The table lists the lattice parameter a, formation energy and minimum direct gap of 7 crystals of space group Cmmm, calculated with HSE06 in VASP 6.6.1.

| crystal | a (Å) | formation energy (eV/atom) | minimum direct gap (eV) |
|---|---|---|---|
| Zn2SiO4 | 5.3101 | -1.94 | 3.8 |
| Zn2SnO4 | 5.7261 | -1.58 | 2.6 |
| Zn2GeO4 | 5.4720 | -1.56 | 3.1 |
| Zn2PbO4 | 5.8895 | -1.20 | 1.6 |
| ScAlIn2N4 | 6.3324 | -0.61 | 2.2 |
| YAlIn2N4 | 6.4643 | -0.58 | 1.5 |
| AlGaIn2N4 | 6.2430 | -0.06 | 1.8 |

As a tendency, a larger minimum direct gap goes with a smaller lattice parameter a. A few crystals may depart from it. The trend does not hold for ScAlIn2N4 and Zn2PbO4. Although ScAlIn2N4 has the larger minimum direct gap, 2.2 eV compared with 1.6 eV, its lattice parameter a of 6.3324 Å is larger than that of Zn2PbO4, 5.8895 Å. Averaged over the 3 crystals that contain indium, the lattice parameter a comes to 6.3466 Å, compared with 5.5994 Å for the rest.